Computed Young's modulus and electronic permittivity of crystals that contain sulfur

Each of the 10 crystals that contain sulfur in the table has been treated with PBE+D3(BJ) in the unnamed code, and the Young's modulus and electronic permittivity given there are the results of these calculations.

```
crystal     structure  Young's modulus (GPa)  electronic relative permittivity
Li3AlGa2S6         C2                   49.9                               5.5
SiSnS4          P-4m2                   42.3                               6.0
Al2SeS          P-3m1                   49.0                               6.4
Al8Se5S3         P3m1                   48.1                               6.5
SnS2        CdI2 type                   56.6                               8.1
SeS2               C2                   28.6                               8.9
Hf3SeS5          P31m                   66.7                               9.6
PtSnS4           P3m1                   66.4                              10.9
WMoSeS3          P3m1                  110.6                              12.6
WMoSe2S2           Pm                  106.1                              13.3
```

No crystal in the table exceeds WMoSeS3 in Young's modulus (110.6 GPa), and none falls below SeS2 (28.6 GPa). A higher electronic permittivity generally goes along with a higher Young's modulus in this table. Counter to this trend, the electronic permittivity of SeS2 (8.9) is higher than that of Li3AlGa2S6 (5.5), and yet the Young's modulus of SeS2 (28.6 GPa) is lower than that of Li3AlGa2S6 (49.9 GPa).